## Crystals that contain cadmium and their density and mean nearest-neighbour distance

All entries are calculated values: the density and mean nearest-neighbour distance of 9 crystals that contain cadmium, computed with PET-OMAD-S using UPET 0.3.1.

\begin{tabular}{lrrr}
\hline
crystal & structure & density (g/cm³) & mean nearest-neighbour distance (Å) \\
\hline
Na2Cd3Se2S2 & Cmm2 & 4.3 & 2.6188 \\
ZnCd2Se2S & Cm & 5.3 & 2.4317 \\
Sc3Zn2Ga3CdO12 & Cm & 5.3 & 1.9768 \\
ZnCd2PbSe4 & P3m1 & 5.9 & 2.5971 \\
Cd3HgTe3S & Pm & 6.2 & 2.6694 \\
Ba3CdO4 & Pm-3m & 6.4 & 2.6792 \\
Cd4PbSe2S3 & I4mm & 6.8 & 2.6734 \\
Cd3SnTe2Se2 & C2/m & 7.1 & 2.8366 \\
CdHg2Te3 & C2 & 8.2 & 2.7441 \\
\hline
\end{tabular}

The mean nearest-neighbour distance ranges from 1.9768 Å for Sc3Zn2Ga3CdO12 to 2.8366 Å for Cd3SnTe2Se2. Mean nearest-neighbour distance and density are positively correlated in this set: crystals whose mean nearest-neighbour distance is larger mostly have a higher density. The trend does not hold for Na2Cd3Se2S2 and ZnCd2Se2S. Although the mean nearest-neighbour distance of Na2Cd3Se2S2, 2.6188 Å, is larger than that of ZnCd2Se2S, 2.4317 Å, the density of Na2Cd3Se2S2 (4.3 g/cm³) is lower than that of ZnCd2Se2S (5.3 g/cm³). Although the mean nearest-neighbour distance of Na2Cd3Se2S2, 2.6188 Å, is almost equal to that of ZnCd2PbSe4, 2.5971 Å, their densities differ clearly, at 4.3 g/cm³ and 5.9 g/cm³.